Calculations with SevenNet-l3i5 in SevenNet 0.13.0 give the mean nearest-neighbour distance and elastic constant C44 for the 10 crystals of space group R3c in the table below.

| crystal | mean nearest-neighbour distance (Å) | C44 (GPa) |
|---|---|---|
| AlInO3 | 1.95 | 83.1 |
| HfMnO3 | 2.07 | 75.4 |
| HfZnO3 | 2.00 | 70.0 |
| LiTaO3 | 1.96 | 67.9 |
| ScInO3 | 2.10 | 66.2 |
| InFeO3 | 2.03 | 58.6 |
| GdGaO3 | 2.03 | 57.5 |
| ZrZnO3 | 2.03 | 53.8 |
| Cu3AsSe3 | 2.42 | 12.4 |
| Na3AsSe3 | 2.66 | 7.0 |

In most of the table, the mean nearest-neighbour distance falls as the elastic constant C44 rises, so that a higher elastic constant C44 tends to come with a smaller mean nearest-neighbour distance. One exception: ScInO3 has a higher elastic constant C44 than ZrZnO3 (66.2 GPa against 53.8 GPa), while its mean nearest-neighbour distance is larger (2.10 Å against 2.03 Å). Compare also HfMnO3 with LiTaO3: with 75.4 GPa against 67.9 GPa, the elastic constant C44 of HfMnO3 is higher, and still the mean nearest-neighbour distance of HfMnO3 is larger, at 2.07 Å against 1.96 Å for LiTaO3.